### Crystals that contain selenium: Debye temperature, volume per atom, bulk modulus and shear modulus

Calculations with PBE in the unnamed code supply the Debye temperature, volume per atom, bulk modulus and shear modulus of 8 crystals that contain selenium, and these values make up the table below.

```
crystal      structure  elastic Debye temperature (K)  volume per atom (Å³)  bulk modulus (GPa)  shear modulus (GPa)
GePb4Te2Se3         Cm                         126.79                  31.3               31.37                 10.5
K2Au2GeSe4        Fddd                         120.26                  29.8               15.00                  6.7
MgPb2TeSe2        Immm                         186.32                  28.7               46.26                 20.5
GaInCdSe4          I-4                         194.73                  28.4               28.04                 16.5
Na3SbSe3S          R3m                         146.77                  26.5               17.88                  6.2
Ge2SeS            R-3m                         359.97                  21.4               60.60                 46.0
Mg3ZnSe4         Pm-3m                         353.42                  20.5               62.70                 39.5
HfSe2O6         P2_1/c                         253.22                  16.9               28.16                 18.3
```

The highest Debye temperature in the table belongs to Ge2SeS (359.97 K), the lowest to K2Au2GeSe4 (120.26 K). A higher Debye temperature is generally accompanied by a higher shear modulus in this table. Consider, as a counterexample, GaInCdSe4 and MgPb2TeSe2. The Debye temperature is 194.73 K for GaInCdSe4 and 186.32 K for MgPb2TeSe2, whereas the shear modulus is 16.5 GPa and 20.5 GPa, so the shear modulus of GaInCdSe4 is lower despite its higher Debye temperature.

As a rule, PBE gives slightly too large volumes and therefore slightly too low densities. These calculations say nothing about whether all of the crystals can be made. Some are purely hypothetical and exist only on paper.